### Table of computed band gaps for crystals that contain oxygen

For 11 crystals that contain oxygen, the band gaps given here were obtained from calculations with LDA, performed in GPAW. The crystal structures used in these calculations had previously been relaxed with r2SCAN. The mean atomic mass given in the table is not a result of the calculations. It follows directly from the chemical formula.

```
crystal    structure  band gap (eV)  mean atomic mass (u)
HfO2          rutile           3.78                  70.2
Be4Te3O        P-43m           0.00                  54.4
KTaO3           Pnma           1.69                  53.6
NbWO5           I4mm           0.00                  51.0
LaAl2BiO6      I-42m           2.46                  49.8
LaCoO3          R-3c           0.00                  49.2
Hf2Al2O7        C2/m           3.56                  47.5
Hf2TiSiO8         Pm           1.86                  46.7
LuAlGa2O6         R3           3.14                  43.7
MgZn4O5         Imm2           1.04                  36.6
MgGeO3          Cmcm           2.84                  29.0
```

In the present set, the band gap offers no clear indication of the mean atomic mass. A comparison of averages gives a mean band gap of 3.07 eV for the 3 crystals that contain hafnium, against 1.40 eV for all other entries.